Crystals that contain vanadium: formation energy, density of states near the Fermi level and volume per atom

The table below lists the formation energy, density of states near the Fermi level and volume per atom of 8 crystals that contain vanadium. All values were calculated with LDA in VASP 6.6.1.

| crystal | formation energy (eV/atom) | DOS within 0.2 eV of the Fermi level (states/eV per atom) | volume per atom (Å³) |
|---|---|---|---|
| VMoP2 (P3m1) | -0.8380 | 0.520 | 13.36 |
| VWSi4 (F222) | -0.4303 | 0.506 | 12.82 |
| NbVC (P3m1) | -0.4628 | 0.636 | 12.03 |
| TiVN (P4/nmm) | -1.5048 | 0.453 | 10.53 |
| VRuO4 (Cmmm) | -2.1090 | 0.564 | 9.68 |
| TaNbV2CN3 (P4mm) | -1.1590 | 0.597 | 9.55 |
| Ti2Nb2VN5 (R3m) | -1.7283 | 0.475 | 9.44 |
| VO (rock salt) | -1.8809 | 1.088 | 8.56 |

I found that a larger volume per atom usually went together with a higher formation energy. An exception to this was VRuO4: its volume per atom (9.68 Å³) was larger than that of Ti2Nb2VN5 (9.44 Å³), but its formation energy (-2.1090 eV/atom) was lower than that of Ti2Nb2VN5 (-1.7283 eV/atom). The largest volume per atom in the table was found for VMoP2, at 13.36 Å³, while the smallest volume per atom was that of VO, at 8.56 Å³.